Calculations with rev-vdW-DF2 in CP2K give the work function and density of states near the Fermi level of the 15 films that contain carbon collected in the table. The crystal structures had been relaxed beforehand with another method, PBE.

```
crystal	crystal structure	film	work function (eV)	DOS within 0.2 eV of the Fermi level (states/eV per atom)
Hf3CN2(110)	I4/mmm	9.2 Å	2.9	0.195
TiNb2CN2(110)	I4mm	4.4 Å	3.6	0.587
ZrTa2C3(010)	Pmmn	6.8 Å	3.8	0.258
Hf2Ti2CN(010)	Cmmm	3.8 Å	3.8	1.093
HfNbC2(11-20)	R-3m	8.0 Å	3.9	0.282
HfTaC2(11-20)	R-3m	9.7 Å	4.1	0.385
Ta2NbV2C5(010)	Immm	6.6 Å	4.1	0.474
VAlC2(11-20)	P3m1	5.1 Å	4.3	0.383
TaSiC2(11-20)	R3m	8.0 Å	4.4	0.240
Nb2MoCN2(11-20)	P-6m2	8.9 Å	4.4	0.485
Si3SnC2(11-20)	P3m1	7.0 Å	4.5	0.177
SnGeSiC(11-20)	P3m1	5.6 Å	4.8	0.371
MoSiC2(11-20)	P6_3mc	7.8 Å	4.8	0.503
Si2Ge2SnC(100)	Imm2	5.8 Å	5.0	0.298
Si5Ge3C2(100)	I-4m2	5.4 Å	5.2	0.407
```

There is no obvious connection here between density of states near the Fermi level and work function. Averaged over the 3 crystals that contain germanium, the work function is 5.0 eV. Over the remaining crystals it is 4.0 eV.